# Minimum direct gaps across a set of crystals of space group R-3

These 14 crystals of space group R-3 are listed with their minimum direct gaps, which we calculated with LDA in FLEUR MaX-R8.1. The atoms sit where a prior PBEsol relaxation put them. The mean atomic mass is not a calculated result. It follows directly from the formula.

| crystal | minimum direct gap (eV) | mean atomic mass (u) |
|---|---|---|
| Sc2O3 | 4.1 | 28 |
| Ba2LaSbO6 | 4.0 | 63 |
| LuGaO3 | 3.8 | 59 |
| MgTiO3 | 3.6 | 24 |
| CaSnO3 | 3.3 | 41 |
| Al6WO12 | 3.2 | 28 |
| CdTiO3 | 3.1 | 42 |
| La2TiZnO6 | 3.0 | 49 |
| Li8PbO6 | 2.7 | 24 |
| Na2TaNbO6 | 2.3 | 42 |
| Li8PtO6 | 2.2 | 23 |
| La2TiPbO6 | 2.1 | 63 |
| ZnPtF6 | 2.1 | 47 |
| TiMnO3 | 1.1 | 30 |

Sc2O3 has the largest minimum direct gap in the table, 4.1 eV, while TiMnO3 has the smallest, 1.1 eV. In this table, mean atomic mass and minimum direct gap show no clear relation.